## Results for films with (001) faces: surface energy, band gap and mean nearest-neighbour distance

Computed values of the surface energy, band gap and mean nearest-neighbour distance are given for 6 films with (001) faces. We used PW91 within VASP.

| crystal | crystal structure | film | surface energy (J/m²) | band gap (eV) | mean nearest-neighbour distance (Å) |
|---|---|---|---|---|---|
| NbSi2(001) | I4/mmm | 4.1 Å | 1.754 | 0.000 | 2.5092 |
| AlNi(001) | P2_13 | 4.6 Å | 1.712 | 0.000 | 2.3729 |
| MgO(001) | rock salt | 6.3 Å | 0.906 | 3.464 | 2.1111 |
| PbSe(001) | rock salt | 9.2 Å | 0.232 | 0.780 | 3.0100 |
| NaF(001) | rock salt | 7.0 Å | 0.270 | 5.590 | 2.3402 |
| W2Mo(001) | Fmmm | 13.4 Å | 3.087 | 0.000 | 2.7039 |

Among these crystals, the surface energy is highest for W2Mo(001) (3.087 J/m²). It is lowest for PbSe(001) (0.232 J/m²). In most cases, the crystals with a larger band gap have a lower surface energy. MgO(001) and PbSe(001) form an exception. MgO(001) leads in band gap, with 3.464 eV against 0.780 eV. Its surface energy is higher nonetheless, with 0.906 J/m² against 0.232 J/m².